# Crystals of space group Fmm2: calculated lattice parameter b and shear modulus

The following table gives calculated values of lattice parameter b and shear modulus for 16 crystals of space group Fmm2. The calculations were carried out in the unnamed code at the PBE level.

```
crystal,b (Å),shear modulus (GPa)
K3PSe2S2,11.941,7.35
Na3SbSe2S2,10.887,8.03
Na3PSe2S2,10.632,10.65
Mg6BiSbAs2,9.363,18.68
Li3PSe2S2,9.187,7.55
GaIn3Sb2As2,8.939,23.75
Al2Ga2Sb3As,8.632,31.31
Ga3InSb2As2,8.631,29.47
Zn3CdTe2Se2,8.618,21.06
GaIn3As2P2,8.440,30.98
Si4GeSn3,8.425,38.32
Al2Ga2SbAs3,8.294,36.74
Ga3InAs2P2,8.122,39.99
Si4Ge3Sn,8.092,48.94
Al2Ga2As3P,8.034,42.30
Al2Ga2AsP3,7.871,46.62
```

The calculated shear modulus reaches its largest value for Si4Ge3Sn, namely 48.94 GPa, and its smallest for K3PSe2S2, namely 7.35 GPa. As a rule, though not without exceptions, the crystals with a higher shear modulus are those with a smaller lattice parameter b. One pair that departs from this trend is Na3PSe2S2 and Li3PSe2S2. Although the shear modulus of Na3PSe2S2 is higher (10.65 GPa compared with 7.55 GPa), its lattice parameter b of 10.632 Å is larger than the 9.187 Å found for Li3PSe2S2. A second departure from this tendency appears for Al2Ga2Sb3As and Zn3CdTe2Se2: although Al2Ga2Sb3As has the higher shear modulus (31.31 GPa against 21.06 GPa), its lattice parameter b of 8.632 Å is larger than the 8.618 Å found for Zn3CdTe2Se2. The mean shear modulus amounts to 8.39 GPa among the 4 crystals that contain sulfur and to 34.01 GPa among the remaining ones. When one element is exchanged for the next one down its group, as in Li3PSe2S2 7.55 GPa, Na3PSe2S2 10.65 GPa, K3PSe2S2 7.35 GPa, the shear modulus neither rises nor falls consistently.